## The mean nearest-neighbour distances of crystals that contain lutetium

Using MACE-MPA-0+D3(BJ) as implemented in MACE 0.3.16, the mean nearest-neighbour distances were computed for 14 crystals that contain lutetium. The table summarizes these values. Unlike the other columns, the mean atomic mass is not calculated but is fixed by the chemical formula.

| crystal | mean atomic mass (u) | mean nearest-neighbour distance (Å) |
|---|---|---|
| LaLuS3 (Pnma) | 82.0 | 2.6547 |
| Lu2SO2 (Ima2) | 82.8 | 2.2850 |
| LuYO3 (C2/m) | 62.4 | 2.2198 |
| LuY3O6 (R3) | 53.8 | 2.2128 |
| LuScO3 (I4/mcm) | 53.6 | 2.1448 |
| LuScO3 (R32) | 53.6 | 2.1184 |
| LuNbO4 (P-4m2) | 55.3 | 2.1089 |
| LuSbO3 (R-3) | 68.9 | 2.0654 |
| LuTaO4 (Imm2) | 70.0 | 1.9972 |
| LuAl2CNO (R-3m) | 45.2 | 1.9787 |
| LuScTa2O8 (P2) | 59.2 | 1.9665 |
| LuAlO3 (C2/m) | 50.0 | 1.9427 |
| LuAlO3 (Cm) | 50.0 | 1.9186 |
| LuAl2InO6 (Cm) | 44.0 | 1.8469 |

Of all the entries, LuAl2InO6 shows the smallest mean nearest-neighbour distance and LaLuS3 the largest, with values of 1.8469 Å and 2.6547 Å respectively. A higher mean atomic mass usually goes together with a larger mean nearest-neighbour distance in this table. The comparison of LuTaO4 with LuY3O6 runs against this pattern. Although LuTaO4 has a higher mean atomic mass (70.0 u versus 53.8 u), its mean nearest-neighbour distance of 1.9972 Å is smaller than that of LuY3O6 (2.2128 Å).